The table lists 9 platinum-doped crystals that contain cobalt. For each, the change in volume per atom and substitution energy come from MACE-MPA-0 calculations run in MACE.

```
crystal,crystal structure,defect,change in volume (%),substitution energy (eV)
Co3IrSi4,R3,"Pt-doped, cell of 32 atoms",0.5,0.7
Co3NiSi4,R3,"Pt-doped, cell of 32 atoms",2.1,0.5
Mn2Co21B6,Fm-3m,"Pt-doped, cell of 29 atoms",2.2,0.3
Co2Mo,cubic Laves,"Pt-doped, cell of 24 atoms",2.5,0.1
CoP3,Im-3,"Pt-doped, cell of 32 atoms",1.9,0.1
CoNi3Si8,Pmmm,"Pt-doped, cell of 24 atoms",2.6,0.1
SrCo2As2,I4/mmm,"Pt-doped, cell of 25 atoms",1.3,0.0
Al10CoMo,R-3,"Pt-doped, cell of 48 atoms",0.9,-1.0
MgCo2,P6_3/mmc,"Pt-doped, cell of 36 atoms",1.4,-1.1
```

In this table the change in volume per atom and the substitution energy show no clear relation. The substitution energy ranges from -1.1 eV for Pt-doped MgCo2 to 0.7 eV for Pt-doped Co3IrSi4. The defects are neutral, and their energies are for atoms exchanged with the pure elements.